### Survey of point defects in crystals that contain selenium: maximum gap near the Fermi level and maximum atomic spin moment

This table gives calculated maximum gap near the Fermi level and maximum atomic spin moment for 10 point defects in crystals that contain selenium. The method is r2SCAN, and the program is GPAW.

| crystal | crystal structure | defect | max. gap near the Fermi level (eV) | max. spin moment of an atom (μB) |
|---|---|---|---|---|
| Cs2Se | Pnma | Cs vacancy (4-fold site), cell of 23 atoms | 2.46 | 0.1 |
| MgIn4CdSe8 | F-43m | Mg-on-In antisite, cell of 28 atoms | 1.08 | 0.1 |
| Y4Te4SeS | Imm2 | Bi-doped, cell of 30 atoms | 0.32 | 0.2 |
| Cr2CdSe4 | spinel | Ti-doped, cell of 28 atoms | 0.38 | 3.0 |
| MgSe2 | Pa-3 | Br-doped, cell of 24 atoms | 0.99 | 0.3 |
| VCu3Se4 | P-43m | V vacancy, cell of 31 atoms | 0.58 | 0.1 |
| Cs2SnSe3 | C2/m | 25% Sr | 0.66 | 0.2 |
| ReSeS | F-43m | Br-doped, cell of 24 atoms | 0.35 | 0.3 |
| VTl3Se4 | I-43m | Cl-doped, cell of 32 atoms | 1.24 | 1.2 |
| ZnCdSe2 | P3m1 | As-doped, cell of 36 atoms | 0.84 | 0.2 |

For these crystals, the maximum atomic spin moment and the maximum gap near the Fermi level appear unrelated.